## Band gap and effective hole mass across a set of crystals of 5 elements

Using GPAW at the PBE+D3(BJ) level, we computed the band gap and effective hole mass of 10 crystals of 5 elements. The table collects these results. The column with the mean atomic mass comes straight from the formula, not from the calculations.

| crystal | band gap (eV) | mean atomic mass (u) | hole mass (mₑ) |
|---|---|---|---|
| ZnCdAsPS6 (P1) | 1.7 | 47.6 | 0.9 |
| Al2Cu2Bi2S3Cl8 (P6_3/m) | 1.2 | 57.6 | 0.5 |
| Al7GaTe3Se3S2 (Pm) | 0.9 | 58.9 | 0.3 |
| AlGa3In4Se4S4 (Pm) | 0.8 | 71.2 | 0.3 |
| WMo3Te2Se4S2 (Pm) | 0.7 | 92.2 | 1.5 |
| W3MoTe3Se4S (Pm) | 0.7 | 114.9 | 1.1 |
| Ga6In6TeSe5S6 (P31m) | 0.5 | 75.9 | 0.3 |
| ZrHfSn2Se2S6 (P3m1) | 0.4 | 71.5 | 0.3 |
| WMo3Te2SeS5 (Pm) | 0.4 | 80.5 | 2.4 |
| GaIn3TeSe2S (P31m) | 0.4 | 91.5 | 0.2 |

Sorting the crystals by mean atomic mass does not bring any order into the effective hole mass. Calculations of this kind do not tell us whether all of these crystals can be made, and some of them exist only on paper.